The band gaps of crystals of space group P-3m1

In this table you will find 15 crystals of space group P-3m1. I computed their band gaps with G0W0@PBE, running VASP 6.6.1. For the structures I relied on a prior relaxation with PBE, a separate method from the one behind these numbers. The mean atomic mass in the table is not a result of the calculations. It follows directly from the formula.

```
crystal	band gap (eV)	mean atomic mass (u)
Sc2AlN3	1.39	26.5
Li2ZrN2	2.54	26.6
LaScAl2O6	5.07	33.4
NaLiNb2O4	2.22	35.0
CsLi3S2	4.48	36.3
AlGa2InO6	3.54	37.7
Rb2GeF6	10.02	39.7
LaScO3	4.90	46.4
Cs2TiF6	8.83	47.5
Y2InN3	1.94	55.8
KTlCl2	5.67	78.6
BaCd2P2	1.14	84.8
Cs3BrCl2	7.13	91.6
KAuBr2	2.16	99.0
Hf2As2S	0.55	107.8
```

Of the crystals in the table, Rb2GeF6 has the largest band gap (10.02 eV) and Hf2As2S the smallest (0.55 eV). A plot of mean atomic mass against band gap for these crystals would show no clear trend. If I average the band gap over the 3 crystals that contain caesium, I get 6.81 eV. For the rest the mean is 3.43 eV.